This memo reports the change in volume per atom and maximum atomic spin moment of 11 point defects in crystals that contain zirconium. All values were calculated with PBEsol using the unnamed code.

| crystal | crystal structure | defect | change in volume (%) | max. spin moment of an atom (μB) |
|---|---|---|---|---|
| ZrTi2Cr2N5 | R3m | 6.67% C | 0.6 | 2.015 |
| Zr3Mn2Ga6 | Pmmn | 4.17% Ge | −0.1 | 2.009 |
| Zr3GeO8 | I-42m | V-doped, cell of 24 atoms | −3.2 | 0.851 |
| ZrTiPb2O6 | P4mm | V-doped, cell of 40 atoms | −0.5 | 0.608 |
| Ba2ZrTiO6 | P4mm | N-doped, cell of 40 atoms | 0.2 | 0.493 |
| SrZrO3 | Pnma | 4.17% P | 3.1 | 0.442 |
| ZrO2 | P2_1/c | Sr-doped, cell of 24 atoms | 5.4 | 0.413 |
| ZrHfTi2O8 | Cm | Al-doped, cell of 36 atoms | −0.8 | 0.192 |
| ZrSiO4 | Imm2 | 12.5% Sb, −1.5% biaxial strain in the (110) plane | −0.8 | 0.190 |
| BaZr2SnO6 | Pmm2 | Bi-doped, cell of 40 atoms | 0.5 | 0.145 |
| ZrHf3O8 | Pmm2 | In-doped, cell of 24 atoms | 1.4 | 0.125 |

The values of maximum atomic spin moment do not follow those of change in volume per atom in any recognizable pattern here.